# Transverse speed of sound, Young's modulus, mean nearest-neighbour distance and density of crystals that contain magnesium

We calculated the transverse speed of sound, Young's modulus, mean nearest-neighbour distance and density of 17 crystals that contain magnesium with LDA, using Quantum ESPRESSO, and collected the results in the table below.

| crystal | structure | transverse speed of sound (km/s) | Young's modulus (GPa) | mean nearest-neighbour distance (Å) | density (g/cm³) |
|---|---|---|---|---|---|
| LiMg | CsCl type | 3.663 | 45.57 | 2.905 | 1.4 |
| MgH2 | rutile | 4.749 | 84.18 | 1.905 | 1.5 |
| MgBe2P2 | P-3m1 | 4.991 | 155.62 | 2.268 | 2.5 |
| K2Mg2SbP | Imma | 2.479 | 44.47 | 2.915 | 2.9 |
| MgBe2N2 | P-3m1 | 7.627 | 426.62 | 1.832 | 3.2 |
| MgSe | zinc blende | 2.144 | 42.40 | 2.543 | 3.4 |
| MgTe | wurtzite | 1.729 | 31.84 | 2.757 | 3.9 |
| Mg2TiSiO6 | R3 | 5.208 | 273.71 | 1.841 | 4.0 |
| BaMg3O4 | Pm-3m | 3.901 | 165.68 | 2.368 | 4.3 |
| Mg2SiGeO6 | R3 | 5.126 | 297.14 | 1.837 | 4.5 |
| Mg3ZnO4 | Pm-3m | 5.103 | 295.03 | 2.089 | 4.6 |
| MgZn2Se3 | P3m1 | 2.219 | 62.74 | 2.427 | 4.8 |
| MgHgS2 | R3m | 1.793 | 45.95 | 2.448 | 5.2 |
| MgCd2Te2Se | P3m1 | 1.682 | 40.46 | 2.686 | 5.3 |
| Ba3MgO4 | Pm-3m | 2.841 | 116.97 | 2.643 | 5.6 |
| Mg2AgSb | Heusler | 1.993 | 61.13 | 2.966 | 5.8 |
| MgAu | CsCl type | 1.775 | 93.81 | 2.786 | 11.0 |

- Of all entries, MgBe2N2 has the highest Young's modulus (426.62 GPa) and MgTe the lowest Young's modulus (31.84 GPa).
- The Young's modulus mostly goes up with the transverse speed of sound.
- Compare LiMg and MgAu. The transverse speed of sound is 3.663 km/s for LiMg and 1.775 km/s for MgAu, so LiMg has the higher transverse speed of sound. Still, its Young's modulus of 45.57 GPa is lower than the 93.81 GPa of MgAu.
- In the table, 5 crystals contain oxygen. Their mean Young's modulus is 229.71 GPa, compared with 94.57 GPa for the rest.